Calculated defect formation energy and gap between filled and empty levels for point defects in crystals that contain oxygen

Values of defect formation energy and gap between filled and empty levels for 7 point defects in crystals that contain oxygen are given below. They were computed with VASP using r2SCAN.

```
crystal     crystal structure                                             defect  defect formation energy (eV)  gap between filled and empty levels (eV)
LaScSi2O7                  C2                       Si vacancy, cell of 32 atoms                        13.202                                     1.150
SrZrTeO6                 P312                        O vacancy, cell of 26 atoms                         3.472                                     2.619
LiGaSiO4                 C2/m                   H interstitial, cell of 29 atoms                         2.992                                     0.000
Mg2Zn5O7                  R3m  Zn-on-Mg antisite (site 1 of 2), cell of 42 atoms                         2.439                                     1.442
K4Br2O                 I4/mmm                   K interstitial, cell of 36 atoms                         1.404                                     0.000
Ga4InCu3O8               Pmm2         Cu vacancy (site 1 of 3), cell of 31 atoms                         1.202                                     0.000
LaScAl2O6                Imm2                Sc-on-La antisite, cell of 40 atoms                         0.862                                     4.071
```

Defect formation energy: maximum 13.202 eV for the Si vacancy in LaScSi2O7, minimum 0.862 eV for the Sc-on-La antisite in LaScAl2O6. Across the listed crystals, gap between filled and empty levels and defect formation energy vary without a clear connection.